# Table of density and volume per atom for crystals that contain cobalt

The table lists density and volume per atom for 7 crystals that contain cobalt, calculated with MEAM in LAMMPS 22 Jul 2025. Unlike the other columns, the mean atomic mass is taken from the formula.

| crystal | density (g/cm³) | mean atomic mass (u) | volume per atom (Å³) |
|---|---|---|---|
| Al2CoNi (Pmma) | 6.008 | 42.90 | 11.857 |
| MnFe2Co (Imma) | 8.063 | 56.39 | 11.613 |
| MnFe3CoNi3 (Pmm2) | 8.273 | 57.19 | 11.478 |
| FeCoNi (Imm2) | 8.448 | 57.82 | 11.366 |
| FeCo4Ni3 (P3m1) | 8.736 | 58.46 | 11.112 |
| CoCu (C2/m) | 8.739 | 61.24 | 11.636 |
| CoPd (Pm) | 10.500 | 82.68 | 13.075 |

The largest volume per atom belongs to CoPd, at 13.075 Å³. The smallest volume per atom belongs to FeCo4Ni3, at 11.112 Å³. Across the table, mean atomic mass and volume per atom vary without a clear relation. Mean volume per atom: 11.392 Å³ for the 4 crystals that contain iron, 12.189 Å³ for the rest.